For 9 crystals of space group I4mm, density and net spin moment per atom were computed at the PBEsol level with VASP, as listed below.

```
crystal      density (g/cm³)  net moment per atom (μB)
Cs2MnHF5                 4.0                     0.333
CaMnZnO4                 5.0                     0.000
LiTlNiF4                 5.4                     0.286
SmMn2AlAs                7.1                     1.921
GdMnInO4                 7.5                     1.474
CeCu2SiGe                7.5                     0.041
KCeIrO4                  7.8                     0.026
Ti3W4                   13.0                     0.024
Fe2Co2NiPt3             14.4                     1.292
```

Net spin moment per atom and density look unrelated across these entries. Of all entries, SmMn2AlAs reaches the largest net spin moment per atom (1.921 μB), while CaMnZnO4 has the smallest (0.000 μB).